**Surface energy, electron affinity and minimum direct gap of films with (100) faces that contain oxygen**

The table lists the surface energy, electron affinity and minimum direct gap of 12 films with (100) faces that contain oxygen. All values were calculated with r2SCAN+rVV10 in the unnamed plane-wave code.

```
crystal           crystal structure    film  surface energy (J/m²)  electron affinity (eV)  minimum direct gap (eV)
Sr2Ca2BiSbO(100)               I4mm   9.5 Å                  1.049                    2.57                     0.18
Sr3SiO(100)                    Pnma   3.5 Å                  0.818                    2.32                     0.22
Ca2PtO4(100)                   Pbam  14.3 Å                  2.226                    3.78                     0.75
Ca4As2O(100)                 I4/mmm   4.5 Å                  0.905                    2.08                     1.23
BiVO4(100)                   P4/nbm   8.4 Å                  0.497                    5.60                     1.77
WO3(100)                     P4/ncc  10.5 Å                  1.063                    7.11                     1.85
Bi2SO2(100)                    Pnnm   3.8 Å                  0.557                    3.14                     2.01
Ca2SnO4(100)                   Pbam   8.6 Å                  1.951                    3.81                     2.07
InHO2(100)                   Pmn2_1   6.7 Å                  1.476                    4.69                     2.31
KLaTi2O6(100)                 I-42m   8.2 Å                  1.326                    3.72                     2.72
KLaTiO4(100)                 P4/nmm   7.6 Å                  1.076                    1.41                     3.43
ZrO2(100)                    Pca2_1  13.3 Å                  1.758                    3.58                     4.02
```

The table shows no clear relation between the electron affinity and the surface energy.